## Computed change in volume per atom and distance to the site's neighbours for point defects in crystals that contain arsenic

The table below lists the change in volume per atom and distance to the site's neighbours of 14 point defects in crystals that contain arsenic, as calculated with GFN1-xTB in tblite.

```
crystal,crystal structure,defect,change in volume (%),mean distance to neighbours (Å)
Ga4SbAs3,P3m1,"In-doped, cell of 32 atoms",-0.01,2.709
Al3GaAsP3,Pmm2,"Cd-doped, cell of 32 atoms",1.73,2.666
Al3Ga3SbAs5,P3m1,8.33% Si,-0.09,2.503
In2AsP,P-4m2,"C-doped, cell of 32 atoms",-3.11,2.265
Ga5SbAs4,R3m,"Pb-doped, cell of 30 atoms",2.37,2.801
GaAs,wurtzite,"Hg-doped, cell of 36 atoms",1.07,2.695
Ga4As3P,Cm,12.5% Si,0.67,2.373
In3AsP2,I-4m2,"Te-doped, cell of 30 atoms",2.38,2.846
BAs,zinc blende,"Se-doped, cell of 32 atoms",0.12,2.084
AlAs,wurtzite,"Zn-doped, cell of 36 atoms",0.67,2.527
AlGa3As3P,Cm,8.33% Ge,0.75,2.597
InAs,zinc blende,6.25% B,-5.63,2.051
Al2Ga3As2P3,Cm,11.1% Hg,1.09,2.661
Ga3As2P,P3m1,"Se-doped, cell of 24 atoms",3.03,2.590
```

Crystals with a larger distance to the site's neighbours tended to have a larger change in volume per atom as well. One exception was In-doped Ga4SbAs3, whose distance to the site's neighbours of 2.709 Å was larger than the 2.590 Å of Se-doped Ga3As2P, while its change in volume per atom, -0.01 %, was smaller than that of Se-doped Ga3As2P, 3.03 %.

For the 3 crystals in the table that contain indium, the change in volume per atom averaged -2.12 %. The remaining crystals averaged 1.04 %. No crystal in the table exceeded Se-doped Ga3As2P in change in volume per atom (3.03 %), and none fell below InAs with 6.25% B (-5.63 %).